This table gives calculated values of the band gap and mean nearest-neighbour distance for 7 single layers. All values come from RPBE+D3 calculations run in VASP.

```
crystal        band gap (eV)  mean nearest-neighbour distance (Å)
InBiTe3                 0.60                                3.036
BiSbTe2S                0.86                                2.997
Bi2Sb2Te3Se2S           0.73                                2.878
LaGaTe3                 0.00                                2.833
As2Se3                  0.70                                2.515
As2S3                   1.01                                2.316
Al2PCl                  0.72                                2.263
```

With 1.01 eV, the band gap of As2S3 is the largest in this table. The band gap of LaGaTe3, 0.00 eV, is the smallest. In this table, the band gap and the mean nearest-neighbour distance show no clear relation. Bi2Sb2Te3Se2S (band gap 0.73 eV, mean nearest-neighbour distance 2.878 Å) and Al2PCl (band gap 0.72 eV, mean nearest-neighbour distance 2.263 Å) show that two crystals with nearly equal band gap can differ clearly in mean nearest-neighbour distance.